For 9 crystals of space group R3, the shear modulus, transverse speed of sound, elastic constant C12 and volume per atom were calculated with PET-OMAD-S using UPET, and the results are collected below.

```
crystal     shear modulus (GPa)  transverse speed of sound (km/s)  C12 (GPa)  volume per atom (Å³)
Sn3TeSe3S2                 15.8                              1.68       29.1                 25.93
Zr3TeSe3S2                 20.4                              1.98       19.7                 25.03
Si13Sn                     45.6                              4.07       52.8                 20.84
Ta3MoS6                    80.4                              3.15       93.3                 16.99
Ru4Si3C                    90.2                              3.27      160.6                 12.33
Na2TiWO6                   48.6                              2.97       81.5                 11.26
Li2ZrMoO6                  64.9                              3.74       46.3                 10.63
Li7BiO6                    56.9                              3.65       37.6                  9.83
Li7NbO6                    59.8                              4.41       54.8                  9.15
```

The volume per atom is largest for Sn3TeSe3S2, at 25.93 Å³, and smallest for Li7NbO6, at 9.15 Å³. In most cases, the higher the transverse speed of sound, the smaller the volume per atom. Si13Sn runs against this trend: its transverse speed of sound is higher than that of Na2TiWO6 (4.07 km/s against 2.97 km/s), yet its volume per atom is larger (20.84 Å³ against 11.26 Å³). The 3 crystals that contain sulfur have a mean volume per atom of 22.65 Å³, the others one of 12.34 Å³.